### Density and mean nearest-neighbour distance of crystals of three elements

For 7 crystals of three elements we computed the density and mean nearest-neighbour distance with vdW-DF-C09 in SIESTA 5.4.2, and the results are collected in the table.

```json
[
  {"crystal": "NaBrF6 (R-3)", "density (g/cm³)": 3.481, "mean nearest-neighbour distance (Å)": 2.019},
  {"crystal": "ZnCu3O4 (Pm-3m)", "density (g/cm³)": 7.143, "mean nearest-neighbour distance (Å)": 2.103},
  {"crystal": "Ge4PbS5 (I4/mmm)", "density (g/cm³)": 5.105, "mean nearest-neighbour distance (Å)": 2.630},
  {"crystal": "CaGeN2 (I-42d)", "density (g/cm³)": 4.467, "mean nearest-neighbour distance (Å)": 2.022},
  {"crystal": "WAsI (Pm)", "density (g/cm³)": 9.380, "mean nearest-neighbour distance (Å)": 2.667},
  {"crystal": "SrAuAs (P6_3/mmc)", "density (g/cm³)": 8.158, "mean nearest-neighbour distance (Å)": 2.846},
  {"crystal": "YAlO3 (P6_3/mmc)", "density (g/cm³)": 4.598, "mean nearest-neighbour distance (Å)": 1.943}
]
```

Among these crystals, YAlO3 has the smallest mean nearest-neighbour distance, 1.943 Å, while SrAuAs has the largest mean nearest-neighbour distance, 2.846 Å. There is a tendency in the table: a larger mean nearest-neighbour distance mostly comes with a higher density. An example that breaks the trend is NaBrF6, which has a larger mean nearest-neighbour distance than YAlO3 (2.019 Å and 1.943 Å) but a density that is lower (3.481 g/cm³ and 4.598 g/cm³).